The table below holds the density of states near the Fermi level and Fermi velocity of 9 crystals of two elements, obtained from PBEsol+D3(BJ) calculations performed in Quantum ESPRESSO 7.5. All structures had been relaxed with r2SCAN prior to these calculations. Mean atomic masses follow from the composition and are not outputs of the calculations.

```
crystal  structure  mean atomic mass (u)  DOS within 0.2 eV of the Fermi level (states/eV per atom)  mean Fermi velocity (×10⁵ m/s)
Ca2N          R-3m                 31.39                                                      0.296                           4.677
CuSn     NiAs type                 91.13                                                      0.319                          11.216
Sr2N          R-3m                 63.08                                                      0.321                           4.693
InAg        P4/mmm                111.34                                                      0.332                          12.440
Al2Cu       I4/mmm                 39.17                                                      0.344                          11.343
GaSb         I-4m2                 95.74                                                      0.393                          11.913
AuSn        P4/mmm                157.84                                                      0.440                          11.781
LaI      NiAs type                132.91                                                      0.551                           3.603
Ba2N          R-3m                 96.22                                                      0.641                           2.776
```

A higher density of states near the Fermi level mostly goes with a higher mean atomic mass. Compared with CuSn, Al2Cu has a higher density of states near the Fermi level, 0.344 states/eV per atom against 0.319 states/eV per atom, and nevertheless a lower mean atomic mass, 39.17 u against 91.13 u. The comparison of GaSb with InAg shows the same kind of deviation, as GaSb has a higher density of states near the Fermi level, 0.393 states/eV per atom compared with 0.332 states/eV per atom, and nevertheless a lower mean atomic mass, 95.74 u compared with 111.34 u.